Listed below are 11 crystals of space group R32 with their volume per atom and density, as obtained from PBE calculations in VASP. Mean atomic masses are taken from the formulas, not from the calculations.

\begin{tabular}{lrrr}
\hline
crystal & mean atomic mass (u) & volume per atom (Å³) & density (g/cm³) \\
\hline
SnTe5 & 126.1 & 32.38 & 6.47 \\
CdSn2Te3 & 122.1 & 31.74 & 6.39 \\
Si5Ge2 & 40.8 & 23.32 & 2.91 \\
CdSeS3 & 57.5 & 23.10 & 4.13 \\
Mg3O2 & 21.0 & 21.85 & 1.59 \\
PtSeS3 & 74.0 & 20.66 & 5.95 \\
Zr2F3 & 47.9 & 13.96 & 5.70 \\
ZrC3 & 31.8 & 11.29 & 4.68 \\
B3P2 & 18.9 & 10.33 & 3.03 \\
AlGaO3 & 28.9 & 9.41 & 5.11 \\
V2AlN3 & 28.5 & 8.82 & 5.36 \\
\hline
\end{tabular}

Crystals with a larger volume per atom tend to have a higher mean atomic mass. The tendency does not hold in every case. Compare Si5Ge2 and PtSeS3: the former has the larger volume per atom (23.32 Å³ against 20.66 Å³), but its mean atomic mass is lower (40.8 u against 74.0 u). Of all entries, SnTe5 has the largest volume per atom, 32.38 Å³, and V2AlN3 the smallest volume per atom, 8.82 Å³.

Volumes from PBE tend to be slightly larger than measured ones, so the densities are slightly too low.